## A computational survey of maximum atomic spin moment, degree of spin polarisation near the Fermi level and density of states near the Fermi level in crystals that contain vanadium

The table below summarises the maximum atomic spin moment, degree of spin polarisation near the Fermi level and density of states near the Fermi level of 7 crystals that contain vanadium. All values were obtained from PBEsol calculations performed in VASP 6.6.1. The crystal structures had previously been relaxed with PBE+D3(BJ).

```
crystal    structure  max. spin moment of an atom (μB)  degree of spin polarisation (%)  DOS within 0.2 eV of the Fermi level (states/eV per atom)
VMoSe2S2       P-6m2                              0.61                            39.54                                                        0.4
Zr2VSe3S3       P3m1                              1.16                            55.11                                                        0.3
VWSe2S2        P-6m2                              0.62                            38.78                                                        0.4
VPtSe3S         P3m1                              1.36                            76.68                                                        0.5
VSn2Se3S3       P3m1                              1.22                            70.40                                                        0.2
VSnTe4          P3m1                              1.63                            52.09                                                        0.8
VSe2       CdI2 type                              0.37                             0.97                                                        0.7
```

Values of the maximum atomic spin moment range from 0.37 μB for VSe2 to 1.63 μB for VSnTe4. On the whole, the data show a positive tendency, with a larger maximum atomic spin moment mostly found alongside a higher degree of spin polarisation near the Fermi level. VSn2Se3S3 and VSnTe4 run counter to this tendency. The degree of spin polarisation near the Fermi level of VSn2Se3S3 (70.40 %) exceeds that of VSnTe4 (52.09 %), whereas the maximum atomic spin moment of VSn2Se3S3 (1.22 μB) is smaller than that of VSnTe4 (1.63 μB).